Mean nearest-neighbour distance, density and Fermi velocity across crystals of three elements

Take 11 crystals of three elements. Their mean nearest-neighbour distance, density and Fermi velocity were worked out with r2SCAN in the unnamed code, and that is what the table shows. The mean atomic mass isn't a result of the calculations. It follows directly from the formula.

| crystal | structure | mean nearest-neighbour distance (Å) | density (g/cm³) | mean Fermi velocity (×10⁵ m/s) | mean atomic mass (u) |
|---|---|---|---|---|---|
| Ti2CN | P-6m2 | 2.045 | 4.383 | 4.6 | 30.4 |
| TiTaC2 | P-4m2 | 2.064 | 7.751 | 5.8 | 63.2 |
| VMoN2 | Pmm2 | 2.104 | 7.807 | 3.9 | 43.7 |
| TaVN2 | P-6m2 | 2.124 | 11.103 | 3.0 | 65.0 |
| TaRuGe | P-6m2 | 2.594 | 12.867 | 6.2 | 118.2 |
| NiIrW2 | Pmmm | 2.641 | 18.237 | 4.1 | 154.6 |
| AgRh2Ru | P3m1 | 2.646 | 11.845 | 3.1 | 103.7 |
| Ti2AlPt | P4/mmm | 2.747 | 8.332 | 3.4 | 79.4 |
| TiGa2Ag | P-6m2 | 2.768 | 7.493 | 3.9 | 73.8 |
| GaAlSb2 | C222 | 2.811 | 6.015 | 10.8 | 85.1 |
| AgAuSn | R3m | 2.845 | 11.458 | 9.4 | 141.2 |

Of all the crystals here, the mean nearest-neighbour distance is largest for AgAuSn (2.845 Å) and smallest for Ti2CN (2.045 Å). Looking across the table, a larger mean nearest-neighbour distance tends to come with a higher mean atomic mass. An exception is TiGa2Ag: its mean nearest-neighbour distance is larger than that of TaRuGe (2.768 Å against 2.594 Å), yet its mean atomic mass is lower (73.8 u against 118.2 u). Likewise, if you compare GaAlSb2 with NiIrW2, you find that the mean nearest-neighbour distance of GaAlSb2 is larger, at 2.811 Å versus 2.641 Å, but the mean atomic mass of GaAlSb2 (85.1 u) is lower than that of NiIrW2 (154.6 u).